Calculated density and Young's modulus for crystals that contain tantalum

Here are the density and Young's modulus for 8 crystals that contain tantalum. All values were calculated with PET-OMAD-S, using UPET.

| crystal | structure | density (g/cm³) | Young's modulus (GPa) |
|---|---|---|---|
| LiTa2AgTe6 | C2/m | 8.315 | 65.28 |
| Ta2Pt6Si | P-6 | 18.730 | 95.30 |
| Zr3TaSi2Ge2 | Fmmm | 7.762 | 107.55 |
| Ta5Sb3As | Cm | 12.486 | 167.64 |
| TaW2Mo | F-43m | 16.734 | 260.36 |
| TaW6 | Fmmm | 19.108 | 283.31 |
| TiTa2NbSi8 | C222 | 7.073 | 287.17 |
| TiTa2VC4 | P2/m | 10.404 | 416.72 |

The density ranges from 7.073 g/cm³ for TiTa2NbSi8 to 19.108 g/cm³ for TaW6. The density does not follow the Young's modulus in any obvious pattern here. With Young's moduli of 283.31 GPa and 287.17 GPa, TaW6 and TiTa2NbSi8 hardly differ in this respect. In density, though, they are clearly apart: 19.108 g/cm³ for TaW6 and 7.073 g/cm³ for TiTa2NbSi8.